### The volume per atom, density and minimum direct gap of crystals of space group P-62m

I used SIESTA with PBEsol to calculate the volume per atom, density and minimum direct gap for 6 crystals of space group P-62m. The table gives the values I obtained. I did not calculate the mean atomic mass, since it can be worked out from the chemical formula alone.

```
crystal     volume per atom (Å³)  mean atomic mass (u)  density (g/cm³)  minimum direct gap (eV)
Sc3CuTe2S3                  31.9                  61.1             3.18                    1.117
NaSrP                       24.9                  47.2             3.14                    1.270
KS                          29.7                  35.6             1.99                    1.716
NaO                         12.4                  19.5             2.60                    2.182
Lu3CuTe2S3                  34.9                 104.4             4.97                    1.443
Y3CF5                       14.1                  41.5             4.89                    1.184
```

When I compared the volume per atom with the mean atomic mass, a larger volume per atom was most of the time linked to a higher mean atomic mass. An example that breaks the pattern is KS compared with NaSrP. Its volume per atom (29.7 Å³) is larger than that of NaSrP (24.9 Å³), and still its mean atomic mass (35.6 u) is lower than the 47.2 u of NaSrP. At the top of the range for volume per atom is Lu3CuTe2S3 with 34.9 Å³, and at the bottom is NaO with 12.4 Å³.